For 13 nickel-doped crystals, the distance to the site's neighbours and substitution energy come from calculations with PBEsol in VASP 6.6.1. The table collects them.

```json
[
  {"crystal": "Al3CuPt", "crystal structure": "P3m1", "defect": "Ni-doped, cell of 30 atoms", "mean distance to neighbours (Å)": 2.6159, "substitution energy (eV)": -1.084},
  {"crystal": "SrSi2", "crystal structure": "P4_132", "defect": "Ni-doped, cell of 24 atoms", "mean distance to neighbours (Å)": 2.2387, "substitution energy (eV)": -0.317},
  {"crystal": "Co4Si3Ge", "crystal structure": "R3", "defect": "Ni-doped, cell of 32 atoms", "mean distance to neighbours (Å)": 2.5460, "substitution energy (eV)": 0.102},
  {"crystal": "AlPt3", "crystal structure": "P4/mbm", "defect": "Ni-doped, cell of 32 atoms", "mean distance to neighbours (Å)": 2.6744, "substitution energy (eV)": 0.217},
  {"crystal": "YIr2", "crystal structure": "cubic Laves", "defect": "Ni-doped, cell of 24 atoms", "mean distance to neighbours (Å)": 2.5948, "substitution energy (eV)": 0.234},
  {"crystal": "Fe7Co", "crystal structure": "Im-3m", "defect": "Ni-doped, cell of 32 atoms", "mean distance to neighbours (Å)": 2.4375, "substitution energy (eV)": 0.280},
  {"crystal": "Cu2ZnSnSe4", "crystal structure": "I-42m", "defect": "Ni-doped, cell of 32 atoms", "mean distance to neighbours (Å)": 2.3082, "substitution energy (eV)": 0.420},
  {"crystal": "NbCoSn", "crystal structure": "I-4m2", "defect": "Ni-doped, −1.5% biaxial strain in the (001) plane, cell of 24 atoms", "mean distance to neighbours (Å)": 2.5524, "substitution energy (eV)": 0.598},
  {"crystal": "La2AlFeO6", "crystal structure": "R-3", "defect": "Ni-doped, cell of 40 atoms", "mean distance to neighbours (Å)": 2.0006, "substitution energy (eV)": 0.817},
  {"crystal": "CoSi2", "crystal structure": "I4/mmm", "defect": "Ni-doped, −0.8% biaxial strain in the (001) plane, cell of 24 atoms", "mean distance to neighbours (Å)": 2.3016, "substitution energy (eV)": 1.187},
  {"crystal": "BaSnO3", "crystal structure": "cubic perovskite", "defect": "Ni-doped, cell of 35 atoms", "mean distance to neighbours (Å)": 1.9590, "substitution energy (eV)": 4.508},
  {"crystal": "BaSrTiSnO6", "crystal structure": "I-4", "defect": "Ni-doped, cell of 40 atoms", "mean distance to neighbours (Å)": 1.9193, "substitution energy (eV)": 8.757},
  {"crystal": "Ba2HfTiO6", "crystal structure": "Fm-3m", "defect": "Ni-doped, cell of 40 atoms", "mean distance to neighbours (Å)": 1.9772, "substitution energy (eV)": 10.258}
]
```

The substitution energy is highest for Ni-doped Ba2HfTiO6 (10.258 eV) and lowest for Ni-doped Al3CuPt (-1.084 eV). The distance to the site's neighbours and the substitution energy tend to move in opposite directions. A larger distance to the site's neighbours usually comes with a lower substitution energy. Compare Ni-doped NbCoSn with Ni-doped SrSi2. The distance to the site's neighbours is 2.5524 Å for Ni-doped NbCoSn and 2.2387 Å for Ni-doped SrSi2. The substitution energy is 0.598 eV for Ni-doped NbCoSn and -0.317 eV for Ni-doped SrSi2, so it is higher for the crystal with the larger distance to the site's neighbours. The defect energies are for neutral defects. Atoms are exchanged with the pure elements.